Calculations with PET-OMat-S in UPET 0.3.1 provided the density, bulk modulus, shear modulus and longitudinal speed of sound of the 10 crystals of space group Cm collected in the following table.

```
crystal      density (g/cm³)  bulk modulus (GPa)  shear modulus (GPa)  longitudinal speed of sound (km/s)
GaSb2AsP2               4.27                  19                   11                                2.79
SnPb5Se3S3              7.29                  42                   21                                3.09
Ni7IrSi8                6.90                 170                   70                                6.18
Y2Sc2AlInN6             5.48                 150                  104                                7.26
Al5InP6                 2.78                  78                   44                                7.00
TaW3Si7Ge               9.80                 200                  148                                6.37
Mg3Zn2Se2S3             3.26                  55                   22                                5.06
Sc3AlGa2N6              4.22                 129                   55                                6.94
YSc4B2N7                3.82                 117                   65                                7.30
ZrCr4Mo3N8              7.64                 274                  176                                8.16
```

Of all the entries, ZrCr4Mo3N8 shows the highest longitudinal speed of sound (8.16 km/s), while GaSb2AsP2 shows the lowest longitudinal speed of sound (2.79 km/s). The table shows a tendency for the shear modulus to increase along with the longitudinal speed of sound, such that crystals with a higher longitudinal speed of sound mostly have a higher shear modulus. Al5InP6 and Ni7IrSi8 do not follow the tendency. The longitudinal speed of sound is 7.00 km/s for Al5InP6 and 6.18 km/s for Ni7IrSi8, so higher for Al5InP6, while the shear modulus of Al5InP6 (44 GPa) is lower than that of Ni7IrSi8 (70 GPa). Taken as a group, the 4 crystals that contain nitrogen reach a mean longitudinal speed of sound of 7.42 km/s. The mean for the rest of the table is 5.08 km/s.